Point defects in crystals that contain tellurium: calculated defect formation energy and outward shift of the neighbours

The table lists defect formation energy and outward shift of the neighbours for 8 point defects in crystals that contain tellurium. All values were calculated with PET-OMAD-S in UPET.

```
crystal      crystal structure                                                                                    defect  defect formation energy (eV)  mean outward shift of neighbours (Å)
Cd3TeSe2                Cmc2_1                                                              Te vacancy, cell of 35 atoms                           2.5                                  −0.4
ZnCd3Te4                 P-43m                                                              Te vacancy, cell of 31 atoms                           2.4                                  −0.4
CdPb5Te6                  C2/m                                               Te vacancy (next to 6 Pb), cell of 23 atoms                           1.8                                  −0.1
Zn3Cd3Te4S2               P3m1                                         Te-on-S antisite (next to 4 Cd), cell of 36 atoms                           0.5                                   0.2
BiSb3Te5Se                   –                                         Te vacancy (site 2 of 5), sheet, cell of 19 atoms                           1.1                                  −0.1
BiSbTe3                      –                        Bi-on-Te antisite (next to 2 Bi and 1 Sb), sheet, cell of 20 atoms                           0.7                                  −0.1
Bi5SbTe9                     –                                         Te vacancy (site 7 of 9), sheet, cell of 29 atoms                           1.3                                  −0.1
Cd4TeSe2S                   Pm  Te-on-Se antisite (site 2 of 2), −1% biaxial strain in the (001) plane, cell of 32 atoms                           0.5                                   0.1
```

Crystals with a larger outward shift of the neighbours mostly have a lower defect formation energy.